Each of the 10 crystals that contain vanadium in this table comes with its density of states near the Fermi level and formation energy, as calculated with r2SCAN+SOC in the unnamed plane-wave code.

```
crystal	structure	DOS within 0.2 eV of the Fermi level (states/eV per atom)	formation energy (eV/atom)
ZrV2	cubic Laves	2.035	0.0792
NbV2C	Cmcm	0.452	-0.4527
VMoC2	R3m	0.665	0.1589
Ti3VC4	I4/mmm	0.300	-0.9284
Nb2V	I4/mmm	1.549	0.0478
VP2	C2/m	0.132	-0.6611
TiV2C	Cmcm	0.655	-0.4708
TaVN2	Pmm2	0.066	-1.2884
Ta2V	I4/mmm	1.467	0.0166
Nb4VC2N3	P-6m2	0.479	-0.8941
```

There is a clear tendency here for a higher formation energy to come with a higher density of states near the Fermi level. The trend does not hold for VMoC2 and Nb2V. With 0.1589 eV/atom against 0.0478 eV/atom, VMoC2 is the one whose formation energy is higher, but its density of states near the Fermi level is lower (0.665 states/eV per atom against 1.549 states/eV per atom). ZrV2 has the highest density of states near the Fermi level in the table, at 2.035 states/eV per atom, and TaVN2 the lowest, at 0.066 states/eV per atom.